The table lists density of states near the Fermi level and work function for 13 films with (11-20) faces, calculated with LDA in CP2K. These calculations start from structures relaxed with PBEsol.

| crystal | crystal structure | film | DOS within 0.2 eV of the Fermi level (states/eV per atom) | work function (eV) |
|---|---|---|---|---|
| ZnAl3C3(11-20) | R3m | 6.8 Å | 0.42 | 5.01 |
| Si7C(11-20) | R3m | 9.1 Å | 0.25 | 4.99 |
| Co2NiSi6(11-20) | P-3m1 | 3.8 Å | 0.51 | 4.87 |
| Si2C(11-20) | P3m1 | 8.0 Å | 0.20 | 4.77 |
| GaBSbN(11-20) | R3m | 5.2 Å | 0.23 | 4.77 |
| ZnNiSn2(11-20) | P-3m1 | 4.2 Å | 0.63 | 4.64 |
| Ti2Sn(11-20) | P6_3/mmc | 9.4 Å | 0.95 | 4.54 |
| MnCrTe2(11-20) | P-3m1 | 8.2 Å | 0.55 | 4.36 |
| ZrAs(11-20) | P6_3/mmc | 9.5 Å | 0.58 | 4.20 |
| CdPb(11-20) | R-3m | 10.1 Å | 0.53 | 4.12 |
| ZrMoN2(11-20) | P-6m2 | 8.9 Å | 0.66 | 4.08 |
| Ti2VCN2(11-20) | P3m1 | 4.4 Å | 0.56 | 4.06 |
| Zr2InC(11-20) | P6_3/mmc | 8.3 Å | 0.81 | 3.39 |

As a rule, the density of states near the Fermi level is lower in crystals whose work function is larger. Ti2Sn(11-20) and Ti2VCN2(11-20) break the pattern. Work function: 4.54 eV for Ti2Sn(11-20), 4.06 eV for Ti2VCN2(11-20). Density of states near the Fermi level: 0.95 states/eV per atom for Ti2Sn(11-20), 0.56 states/eV per atom for Ti2VCN2(11-20), so the density of states near the Fermi level of Ti2Sn(11-20) is higher. ZnNiSn2(11-20) is also an exception: it has the larger work function (4.64 eV against 4.12 eV for CdPb(11-20)), yet its density of states near the Fermi level is higher, at 0.63 states/eV per atom against 0.53 states/eV per atom. The highest density of states near the Fermi level in the table belongs to Ti2Sn(11-20) (0.95 states/eV per atom), the lowest to Si2C(11-20) (0.20 states/eV per atom). The 3 crystals that contain silicon have a mean density of states near the Fermi level of 0.32 states/eV per atom. The others average 0.59 states/eV per atom.